# Point defects in crystals that contain potassium and their calculated maximum atomic spin moment and maximum gap near the Fermi level

The maximum atomic spin moment and maximum gap near the Fermi level of 8 point defects in crystals that contain potassium are listed in the table below. All values were calculated at the r2SCAN+D3(BJ) level with the unnamed code. Prior to these calculations, all structures were relaxed at the r2SCAN level.

```
crystal,crystal structure,defect,max. spin moment of an atom (μB),max. gap near the Fermi level (eV)
K2GeAs2,Ibam,"As vacancy, cell of 29 atoms",0.127,0.5
KNbO3,P4mm,"K vacancy, cell of 29 atoms",0.114,1.9
KClO3,R3m,"Cl vacancy, cell of 44 atoms",0.299,2.7
KBe2BO3F2,R32,"P-doped, cell of 36 atoms",0.214,2.9
K2MgZnF6,Fm-3m,14.3% Tl,0.195,3.3
K6Si2O7,P2_1/c,"H interstitial, cell of 31 atoms",0.075,3.3
K2WO4,C2/m,"K vacancy (site 2 of 2), cell of 27 atoms",0.143,5.2
KZnF3,cubic perovskite,"Zn vacancy, cell of 34 atoms",0.121,5.3
```

Within this set, the maximum atomic spin moment and the maximum gap near the Fermi level appear to be unrelated. The maximum gap near the Fermi level ranges from 0.5 eV for the As vacancy in K2GeAs2 to 5.3 eV for the Zn vacancy in KZnF3.